For 10 single layers that contain sulfur, we calculated the band gap, electron affinity and ionisation energy with PBEsol, using GPAW. The results are collected in the table below. All structures used here were relaxed beforehand with PBE.

```
crystal         band gap (eV)  electron affinity (eV)  ionisation energy (eV)
Ge4Te3S                 0.907                     3.5                   4.432
CaBiS2F                 0.887                     4.2                   5.062
ZnAu2SiS4               1.669                     3.5                   5.149
Zr2Hf2Te3Se3S2          0.162                     5.0                   5.189
BaCaBi2S4F2             0.839                     4.4                   5.216
Al7GaTe2Se2S4           1.417                     4.0                   5.410
Bi4Te2Se3S              0.700                     5.0                   5.693
As4SeS5                 2.246                     3.4                   5.693
Hf4Se5S3                0.638                     5.1                   5.737
GaS                     2.344                     3.9                   6.254
```

Of all entries, Hf4Se5S3 shows the largest electron affinity and As4SeS5 the smallest, at 5.1 eV and 3.4 eV respectively. A larger band gap is mostly accompanied by a smaller electron affinity in this set, though not in every case. Compared with Ge4Te3S, GaS has a larger band gap (2.344 eV versus 0.907 eV) but an electron affinity that is larger (3.9 eV versus 3.5 eV), contrary to the general tendency. The 5 crystals that contain selenium have a mean electron affinity of 4.5 eV, the others one of 3.9 eV.